The formation energy and volume per atom of 10 crystals of space group P2_1 in this table come from PBEsol calculations in the unnamed plane-wave code.

| crystal | formation energy (eV/atom) | volume per atom (Å³) |
|---|---|---|
| Mg2AlInP2O10 | -2.49 | 13.28 |
| NbMnSn2 | 0.02 | 18.65 |
| TiNbO4 | -2.87 | 10.11 |
| NiRuGe2 | -0.33 | 13.24 |
| CoNiSiGe | -0.43 | 11.48 |
| NbMnSi2 | -0.41 | 13.61 |
| PdRuGe2 | -0.38 | 14.41 |
| NbMnGe2 | -0.24 | 15.01 |
| Mg2SiGeN4 | -0.97 | 11.20 |
| LuNbO4 | -3.15 | 11.49 |

The volume per atom and the formation energy tend to rise together: a larger volume per atom mostly comes with a higher formation energy. An exception: Mg2AlInP2O10 has a larger volume per atom than CoNiSiGe (13.28 Å³ against 11.48 Å³), while its formation energy is lower (-2.49 eV/atom against -0.43 eV/atom). A further exception: NbMnSi2 has a larger volume per atom than NiRuGe2, 13.61 Å³ against 13.24 Å³, but its formation energy is lower, -0.41 eV/atom against -0.33 eV/atom. Replacing one element by the next in its group raises the volume per atom at each step: NbMnSi2 13.61 Å³, NbMnGe2 15.01 Å³, NbMnSn2 18.65 Å³. For CoNiSiGe and LuNbO4 the volume per atom is close, 11.48 Å³ and 11.49 Å³, while the formation energy is clearly apart, -0.43 eV/atom and -3.15 eV/atom. The volume per atom is largest for NbMnSn2, at 18.65 Å³, and smallest for TiNbO4, at 10.11 Å³.